The following table gives the net spin moments per atom for 6 crystals that contain oxygen. The values are results of LDA+U calculations run in VASP 6.6.1. Prior to these calculations, the structures had been relaxed with PBEsol. The mean atomic mass is obtained from the formula of each compound and is therefore not an outcome of the calculations.

```
crystal	structure	mean atomic mass (u)	net moment per atom (μB)
NiO	R-3m	37	0.0
CdCoO2	R-3m	51	0.8
LuCrO3	Pnma	55	0.6
Y2Mn2O7	Fd-3m	36	0.5
Co3TeO6	R3	40	0.9
Gd2O3	P-3m1	72	2.8
```

In general, the mean atomic mass is higher where the net spin moment per atom is larger. Against this tendency, Co3TeO6 has a larger net spin moment per atom than LuCrO3 (0.9 μB and 0.6 μB) but a lower mean atomic mass (40 u and 55 u).